Below are the volume per atom and shear modulus of 9 crystals that contain carbon. None of these values is measured: each was calculated with PET-OMat-S, using UPET 0.3.1.

```
crystal	structure	volume per atom (Å³)	shear modulus (GPa)
CsLuScAsC	P4_2mc	31.33	12
Ta3Nb3P5C	R32	18.56	18
MgV2C2	P4mm	14.34	23
ZrSi5Ge2C4	Pmm2	14.52	39
Ni5PdC2	C2	10.44	58
Si3C	P3m1	14.76	66
HfSi4GeC6	P3m1	11.69	78
Hf4CN2	Cccm	13.57	129
NbVC2	Fd-3m	10.25	172
```

As the shear modulus becomes higher, the volume per atom mostly becomes smaller, with some exceptions. The trend does not hold everywhere. Compare Si3C and MgV2C2, with a shear modulus of 66 GPa and 23 GPa respectively. Although Si3C has the higher shear modulus, its volume per atom of 14.76 Å³ is larger than the 14.34 Å³ found for MgV2C2. Of the crystals in the table, NbVC2 has the highest shear modulus (172 GPa) and CsLuScAsC the lowest shear modulus (12 GPa).